## Crystals of space group I-4: density and mean nearest-neighbour distance

Listed below are 14 crystals of space group I-4 together with their density and mean nearest-neighbour distance. All values were obtained from rSCAN calculations performed in VASP.

```
crystal     density (g/cm³)  mean nearest-neighbour distance (Å)
SiPbO4                 4.65                                 1.70
BNO4                   3.08                                 1.39
MgZnNi4O8              5.48                                 1.89
BSbO4                  4.15                                 1.54
Si4Ge5Sn               4.35                                 2.43
BaW2PbO8               7.40                                 1.94
AlGaAu2Se4             6.87                                 2.46
SnSiO4                 3.27                                 1.67
AlGaCu2Se4             5.16                                 2.41
TiSiO4                 1.89                                 1.65
BPO4                   2.80                                 1.47
Ge5SnPb4               6.90                                 2.71
CaMgPb2P4              4.37                                 2.62
BAsO4                  3.62                                 1.50
```

As a tendency, the density is higher for crystals whose mean nearest-neighbour distance is larger. CaMgPb2P4 and BaW2PbO8 run against the tendency: with a mean nearest-neighbour distance of 2.62 Å against 1.94 Å, CaMgPb2P4 has the larger mean nearest-neighbour distance, whereas its density, 4.37 g/cm³ against 7.40 g/cm³, is lower. Another exception is found for Si4Ge5Sn and MgZnNi4O8. Of the two, Si4Ge5Sn has the larger mean nearest-neighbour distance, at 2.43 Å against 1.89 Å, while its density (4.35 g/cm³) is lower than that of MgZnNi4O8 (5.48 g/cm³). Si4Ge5Sn and AlGaAu2Se4 have nearly the same mean nearest-neighbour distance (2.43 Å and 2.46 Å) but clearly different values of the density (4.35 g/cm³ and 6.87 g/cm³).

These calculations do not indicate which of the crystals can actually be made. Some of the entries exist only on paper.